## A table of longitudinal speed of sound, transverse speed of sound and estimated Vickers hardness for crystals that contain aluminium

We start with a table of 15 crystals that contain aluminium. Its columns show the longitudinal speed of sound, transverse speed of sound and estimated Vickers hardness, each calculated with UPET 0.3.1 at the PET-OMat-S level. Calculations of this kind do not tell us whether all of these crystals can actually be made, and some exist only on paper.

```
crystal        structure  longitudinal speed of sound (km/s)  transverse speed of sound (km/s)  estimated Vickers hardness (GPa)
Al5B2N7              R3m                              10.376                               5.6                             15.18
AlGaInN3          P6_3mc                               6.976                               4.0                             13.02
AlGa2PN2           I-4m2                               7.029                               4.0                             10.58
Al2GaAsN2           P3m1                               6.737                               3.8                              9.21
Al3GaIn4N8            Cm                               6.651                               3.7                             11.71
Al2InAsP2           P3m1                               5.745                               3.2                              5.68
Al4GaAs5             R3m                               5.521                               3.2                              6.03
AlIn5N6             P31m                               5.834                               3.2                              9.53
AlAs                Pa-3                               5.383                               3.1                              5.58
Al4Ga2Sb3AsP2         Pm                               5.016                               2.9                              5.01
AlGaSbAs              Cm                               4.603                               2.7                              4.85
AlGa2Sb2P           P3m1                               4.581                               2.6                              4.84
Al2GaInSb3As          Pm                               4.206                               2.4                              4.02
AlGaIn2Sb2As2       Pmm2                               4.035                               2.3                              3.90
AlIn2B2Sb5        C222_1                               4.109                               2.3                              4.14
```

If we pick out the 6 crystals that contain nitrogen, their average transverse speed of sound is 4.0 km/s. For the others, it is 2.7 km/s. In most cases, a crystal whose transverse speed of sound is higher also has a higher longitudinal speed of sound.